Below are 12 point defects in crystals that contain titanium. Their maximum shift of a host atom, maximum gap near the Fermi level and outward shift of the neighbours were calculated with PBE. The program was CP2K.

| crystal | crystal structure | defect | max. shift of a host atom (Å) | max. gap near the Fermi level (eV) | mean outward shift of neighbours (Å) |
|---|---|---|---|---|---|
| ZrTi2Pb3O9 | Pmm2 | Pb vacancy (site 2 of 2), cell of 29 atoms | 0.58 | 1.736 | 0.164 |
| HfTiPb2O6 | P4mm | O vacancy (next to 2 Hf), cell of 29 atoms | 0.51 | 1.127 | 0.225 |
| TiO2 | Pnma | O vacancy (2-fold site), cell of 23 atoms | 0.42 | 2.705 | −0.057 |
| TiSeS | – | Se vacancy, sheet, cell of 35 atoms | 0.34 | 0.231 | 0.338 |
| Hf3TiO8 | I-42m | O vacancy (3-fold site), cell of 23 atoms | 0.23 | 2.280 | −0.017 |
| SrTiO3 | I4/mcm | Sr vacancy, cell of 39 atoms | 0.17 | 1.865 | 0.076 |
| ZrHf2TiO8 | P-42m | Ti-on-Hf antisite, cell of 24 atoms | 0.16 | 2.709 | −0.003 |
| ZrTi2GeO8 | Pm | Ge-on-Ti antisite (site 2 of 2), cell of 24 atoms | 0.14 | 3.061 | −0.045 |
| ZrTiPb2O6 | Imm2 | Ti-on-Zr antisite, cell of 40 atoms | 0.13 | 2.542 | −0.083 |
| PbTiO3 | P4mm | O vacancy (1-fold site), cell of 29 atoms | 0.10 | 1.280 | 0.101 |
| Y2Ti2O7 | Fd-3m | O vacancy (next to 4 Y), cell of 43 atoms | 0.07 | 2.150 | −0.012 |
| Zr2HfTiO8 | P-42m | Hf-on-Zr antisite, cell of 24 atoms | 0.02 | 3.278 | −0.017 |

No crystal in the table has a maximum gap near the Fermi level above that of the Hf-on-Zr antisite in Zr2HfTiO8, which is 3.278 eV. No crystal has one below that of the Se vacancy in TiSeS, which is 0.231 eV. Compare the maximum gap near the Fermi level with the outward shift of the neighbours. Where the maximum gap near the Fermi level is larger, the outward shift of the neighbours tends to be smaller. Not every pair follows the trend. For the Hf-on-Zr antisite in Zr2HfTiO8, the maximum gap near the Fermi level is 3.278 eV and the outward shift of the neighbours is −0.017 Å. For the Ti-on-Zr antisite in ZrTiPb2O6, they are 2.542 eV and −0.083 Å. So the Hf-on-Zr antisite in Zr2HfTiO8 has the larger maximum gap near the Fermi level but the larger outward shift of the neighbours. Averaged over the 5 crystals that contain zirconium, the maximum gap near the Fermi level is 2.665 eV. Averaged over the others, it is 1.663 eV.